**Computed elastic constant C12, formation energy, transverse speed of sound and Poisson's ratio across crystals with the cubic perovskite structure**

Below are 12 crystals with the cubic perovskite structure with their elastic constant C12, formation energy, transverse speed of sound and Poisson's ratio, as calculated in VASP 6.6.1 with LDA.

| crystal | C12 (GPa) | formation energy (eV/atom) | transverse speed of sound (km/s) | Poisson's ratio |
|---|---|---|---|---|
| ZrSnO3 | 94.15 | -2.669 | 3.591 | 0.3072 |
| TiBiO3 | 141.71 | -2.382 | 2.379 | 0.3913 |
| PbZrO3 | 94.26 | -2.781 | 3.222 | 0.2954 |
| TiGeO3 | 129.71 | -2.363 | 4.296 | 0.3071 |
| TiSnO3 | 133.16 | -2.585 | 3.999 | 0.2934 |
| PbTiO3 | 133.82 | -2.674 | 3.506 | 0.2810 |
| NaMoSe3 | 54.30 | -0.253 | 2.168 | 0.3655 |
| BaTiO3 | 117.71 | -3.527 | 4.435 | 0.2363 |
| NaMoS3 | 66.25 | -0.590 | 3.007 | 0.3522 |
| SrZrO3 | 78.76 | -3.656 | 4.252 | 0.2644 |
| NaMoO3 | 94.45 | -2.407 | 4.660 | 0.2945 |
| SrTiO3 | 109.83 | -3.586 | 4.864 | 0.2418 |

The formation energy ranges from -3.656 eV/atom for SrZrO3 up to -0.253 eV/atom for NaMoSe3. On the whole, the formation energy and the Poisson's ratio go up together: a higher formation energy tends to come with a higher Poisson's ratio.

TiSnO3 and PbZrO3 do not follow this. The formation energy of TiSnO3 is higher (-2.585 eV/atom versus -2.781 eV/atom), but its Poisson's ratio of 0.2934 is lower than the 0.2954 of PbZrO3. We see this again for BaTiO3 compared with SrZrO3: the formation energy is -3.527 eV/atom for BaTiO3 and -3.656 eV/atom for SrZrO3, so BaTiO3 has the higher formation energy, but the Poisson's ratio of BaTiO3 is lower at 0.2363 versus 0.2644. In the series NaMoO3 -2.407 eV/atom, NaMoS3 -0.590 eV/atom, NaMoSe3 -0.253 eV/atom, only one element changes, moving down a group, and the formation energy goes up every time. TiBiO3 and NaMoO3 are a good example that a similar formation energy does not mean a similar Poisson's ratio: -2.382 eV/atom and -2.407 eV/atom, but 0.3913 and 0.2945. If we split the table, the 3 crystals that contain molybdenum average -1.083 eV/atom in formation energy, and the remaining ones -2.914 eV/atom.